### Computed density of states near the Fermi level, degree of spin polarisation near the Fermi level, Fermi velocity and maximum atomic spin moment of crystals of space group P4/mmm

For 6 crystals of space group P4/mmm, we calculated the density of states near the Fermi level, degree of spin polarisation near the Fermi level, Fermi velocity and maximum atomic spin moment with WC, using GPAW 26.7.0. The results are collected in the table. The structures used here come from an earlier relaxation with PBE, not with the method of the present calculations.

| crystal | DOS within 0.2 eV of the Fermi level (states/eV per atom) | degree of spin polarisation (%) | mean Fermi velocity (×10⁵ m/s) | max. spin moment of an atom (μB) |
|---|---|---|---|---|
| MnCu3 | 0.5 | 44.95 | 4.921 | 3.289 |
| FeCu3 | 0.6 | 46.96 | 4.330 | 2.540 |
| Fe2PdPt | 0.7 | 51.00 | 4.526 | 2.887 |
| Mn2CoNi | 0.8 | 43.26 | 2.529 | 3.157 |
| CoPt | 1.2 | 64.18 | 3.759 | 1.891 |
| Fe2CoNi | 1.2 | 74.33 | 2.341 | 2.734 |

The maximum atomic spin moment ranges from 1.891 μB for CoPt to 3.289 μB for MnCu3. Crystals with a higher degree of spin polarisation near the Fermi level tend to have a smaller maximum atomic spin moment. One exception is MnCu3, whose degree of spin polarisation near the Fermi level of 44.95 % is higher than the 43.26 % of Mn2CoNi, whilst its maximum atomic spin moment, 3.289 μB, is larger than 3.157 μB.